Calculated mean nearest-neighbour distance, surface energy and electron affinity of films that contain calcium

All values of mean nearest-neighbour distance, surface energy and electron affinity in the table refer to 11 films that contain calcium and were computed with Quantum ESPRESSO 7.5 at the PBEsol level.

| crystal | crystal structure | film | mean nearest-neighbour distance (Å) | surface energy (J/m²) | electron affinity (eV) |
|---|---|---|---|---|---|
| CaTiO3(001) | Pnma | 10.7 Å | 1.95 | 1.047 | 3.43 |
| CaC2(010) | C2/c | 8.2 Å | 1.67 | 0.923 | 3.40 |
| Ca2SbCl(11-20) | P3m1 | 11.4 Å | 2.82 | 0.512 | 2.76 |
| BaCa2As2(100) | Cmc2_1 | 9.3 Å | 2.90 | 0.680 | 2.65 |
| Ca2AuN(110) | Cmcm | 6.8 Å | 2.38 | 1.084 | 2.47 |
| CaSe(110) | rock salt | 4.2 Å | 2.76 | 0.729 | 2.34 |
| CaCl2(111) | fluorite | 3.8 Å | 2.90 | 0.209 | 2.33 |
| CaF2(001) | Pnma | 3.5 Å | 2.22 | 0.301 | 1.60 |
| CaMgO4(001) | P2_1/c | 5.2 Å | 1.72 | 0.697 | 1.54 |
| CaSnO3(0001) | R-3 | 10.2 Å | 2.10 | 0.852 | 1.37 |
| SrCa3O4(010) | C2/m | 6.9 Å | 2.23 | 1.380 | 1.37 |

While the electron affinity hardly differs between CaSe(110) (2.34 eV) and CaCl2(111) (2.33 eV), the surface energy does, being 0.729 J/m² for the former and 0.209 J/m² for the latter. No systematic connection between the electron affinity and the surface energy is apparent in these data.